Here are 14 crystals that contain germanium. The columns show density, formation energy and density of states near the Fermi level. These are calculated values. The method is PBE, and the program is CP2K 2026.2. The mean atomic mass comes straight from the chemical formula. It is not part of the calculations. Measured volumes are usually a bit smaller than those from PBE. Measured densities are correspondingly a bit higher.

| crystal | structure | density (g/cm³) | mean atomic mass (u) | formation energy (eV/atom) | DOS within 0.2 eV of the Fermi level (states/eV per atom) |
|---|---|---|---|---|---|
| Ge4SnPb3 | P-43m | 6.6 | 129 | 0.186 | 0.15 |
| Pt3RuSi2Ge2 | Pm | 11.7 | 111 | −0.540 | 0.23 |
| Ta2Nb2WGe5 | R-3m | 10.1 | 109 | 0.187 | 0.74 |
| BaGe | Cmcm | 5.0 | 105 | −0.621 | 0.34 |
| TiIrGe2 | Pmn2_1 | 9.7 | 96 | −0.392 | 0.63 |
| GeSn | P2/c | 6.5 | 96 | 0.180 | 0.46 |
| HfNbSiGe | Pmm2 | 8.8 | 93 | −0.374 | 0.52 |
| Cu3AuGe4 | P2/m | 8.2 | 85 | 0.055 | 0.35 |
| LuCo2SiGe | I4mm | 8.8 | 79 | −0.641 | 0.55 |
| ZrNbSiGe | Pmm2 | 6.6 | 71 | −0.420 | 0.52 |
| Si4Ge2PbC3 | I-4m2 | 5.1 | 50 | 0.546 | 0.11 |
| ScGaGeS4 | I-4m2 | 3.7 | 45 | −0.824 | 0.20 |
| SiGe4C3 | P3m1 | 4.7 | 44 | 1.127 | 0.21 |
| ZrSi3Ge2C2 | Cm | 4.7 | 43 | 0.018 | 0.14 |

The top value of the density belongs to Pt3RuSi2Ge2: 11.7 g/cm³. The bottom value belongs to ScGaGeS4: 3.7 g/cm³. A higher density mostly goes with a higher density of states near the Fermi level. The link is not strict. Pt3RuSi2Ge2 and ZrNbSiGe break this trend. Pt3RuSi2Ge2 has the higher density of the two, 11.7 g/cm³ against 6.6 g/cm³. Yet its density of states near the Fermi level is lower: 0.23 states/eV per atom against 0.52 states/eV per atom. Ge4SnPb3 and BaGe likewise go against the tendency. The density of Ge4SnPb3 is 6.6 g/cm³, and that of BaGe is 5.0 g/cm³. The higher density belongs to Ge4SnPb3. Even so, Ge4SnPb3 has the lower density of states near the Fermi level. Its value is 0.15 states/eV per atom, compared with 0.34 states/eV per atom for BaGe. Compare Ge4SnPb3 with GeSn. The density is almost equal, 6.6 g/cm³ against 6.5 g/cm³. The density of states near the Fermi level is not: 0.15 states/eV per atom against 0.46 states/eV per atom. 3 of the crystals contain carbon. Their mean density is 4.8 g/cm³. For the others it is 7.8 g/cm³.